## Selenium-doped crystals: distance to the site's neighbours and substitution energy

Listed below are 14 selenium-doped crystals together with their distance to the site's neighbours and substitution energy. The values come from SevenNet-l3i5+D3(BJ) calculations performed in SevenNet.

```
crystal      crystal structure                      defect  mean distance to neighbours (Å)  substitution energy (eV)
SrSiO3                     P-1  Se-doped, cell of 30 atoms                            2.180                     4.874
Si3Ge3N8                    R3  Se-doped, cell of 28 atoms                            2.297                     4.020
GaAl3N4                  Pm-3m  Se-doped, cell of 32 atoms                            2.324                     5.991
GaN                zinc blende  Se-doped, cell of 32 atoms                            2.331                     2.214
GeS2                  P4_2/nmc  Se-doped, cell of 24 atoms                            2.407                     2.405
HfTiCl8                     P2  Se-doped, cell of 30 atoms                            2.535                     2.159
Li2CdSnS4               Pmn2_1  Se-doped, cell of 32 atoms                            2.539                     0.382
GaP                zinc blende  Se-doped, cell of 32 atoms                            2.542                    -0.298
Ca3GeO                   Pm-3m  Se-doped, cell of 40 atoms                            2.595                     5.112
Ga4In3As2P5                 Cm  Se-doped, cell of 28 atoms                            2.604                    -0.453
NaAgBr2                   R-3m  Se-doped, cell of 28 atoms                            2.809                     1.764
Li3Bi                 P6_3/mmc  Se-doped, cell of 24 atoms                            2.903                    -1.361
Bi4Te3S3                   R3m  Se-doped, cell of 30 atoms                            3.041                     0.198
LuScBr2O2                 P4mm  Se-doped, cell of 24 atoms                            3.094                     2.058
```

A higher substitution energy usually goes with a smaller distance to the site's neighbours in this table. The trend does not hold for Se-doped Ca3GeO and Se-doped GaN. Although the substitution energy of Se-doped Ca3GeO is higher (5.112 eV compared with 2.214 eV), its distance to the site's neighbours of 2.595 Å is larger than the 2.331 Å of Se-doped GaN. Another exception concerns Se-doped LuScBr2O2 and Se-doped GaP. Although the substitution energy of Se-doped LuScBr2O2 (2.058 eV) is higher than that of Se-doped GaP (-0.298 eV), the distance to the site's neighbours of Se-doped LuScBr2O2 (3.094 Å) is larger than that of Se-doped GaP (2.542 Å). Of the crystals in the table, 3 contain nitrogen. Their mean substitution energy is 4.075 eV, while that of the rest is 1.531 eV. Each defect is neutral, and its energy is stated for atoms exchanged with the pure elements.